For 14 crystals of space group P-6m2 I computed the minimum optical phonon frequency and mean nearest-neighbour distance with PBEsol in VASP. The table gives the results.

| crystal | min. optical phonon at Γ (cm⁻¹) | mean nearest-neighbour distance (Å) |
|---|---|---|
| CrFeB4 | 271.3 | 1.8664 |
| Fe2SbTe | 148.9 | 2.5325 |
| HfAlC2 | 199.5 | 2.1392 |
| BaPtSb | 56.8 | 2.9403 |
| TiNbAlC | 89.9 | 2.3032 |
| Zr4AlSiN2 | 81.9 | 2.4078 |
| Pt2SeS | 40.3 | 2.5874 |
| Na2Be2SbAs | 56.6 | 2.5912 |
| KSn2AsBr2 | 48.4 | 3.0694 |
| Cu2PdSn | 81.1 | 2.4766 |
| BaLiAs | 78.6 | 2.8783 |
| Na2LiSbO4 | 103.1 | 2.0665 |
| BaLiP | 107.3 | 2.8089 |
| Co2SeS | 91.9 | 2.3350 |

Of all entries, KSn2AsBr2 shows the largest mean nearest-neighbour distance, at 3.0694 Å, while the smallest mean nearest-neighbour distance belongs to CrFeB4, at 1.8664 Å. The minimum optical phonon frequency and the mean nearest-neighbour distance tend to run against each other: a higher minimum optical phonon frequency mostly comes with a smaller mean nearest-neighbour distance. Fe2SbTe and TiNbAlC go against this. Fe2SbTe has the higher minimum optical phonon frequency of the two (148.9 cm⁻¹ against 89.9 cm⁻¹), but its mean nearest-neighbour distance of 2.5325 Å is larger than the 2.3032 Å of TiNbAlC.